Shear modulus, formation energy and c-axis thermal expansion coefficient at 300 K of crystals of space group I4/mmm

The 12 crystals of space group I4/mmm in the table come with their shear modulus, formation energy and c-axis thermal expansion coefficient at 300 K. These are PBEsol results from VASP.

```
crystal   shear modulus (GPa)  formation energy (eV/atom)  c-axis thermal expansion coefficient at 300 K (×10⁻⁶/K)
Al2GaN3                195.61                      -0.980                                                      8.4
BaCu2Se2                24.74                      -0.897                                                     13.2
ScAu2                   54.07                      -0.850                                                     12.4
SrCu2Se2                23.62                      -0.839                                                     12.9
HfAu2                   39.51                      -0.626                                                     10.3
BePd2                   76.34                      -0.518                                                      9.4
TaSi2                  148.38                      -0.505                                                      7.5
Ba2Hg                   10.67                      -0.422                                                     14.5
TaNi2                   81.30                      -0.346                                                      9.0
TaAs2                   92.14                      -0.319                                                     11.3
TaGa3                   86.88                      -0.225                                                     12.2
NbW2                   122.99                      -0.071                                                      5.1
```

Crystals with a higher shear modulus mostly have a smaller c-axis thermal expansion coefficient at 300 K. Al2GaN3 and NbW2 go against this tendency. Al2GaN3 has the higher shear modulus (195.61 GPa against 122.99 GPa), but its c-axis thermal expansion coefficient at 300 K is larger (8.4 ×10⁻⁶/K against 5.1 ×10⁻⁶/K). The largest c-axis thermal expansion coefficient at 300 K in the table belongs to Ba2Hg, at 14.5 ×10⁻⁶/K. The smallest belongs to NbW2, at 5.1 ×10⁻⁶/K.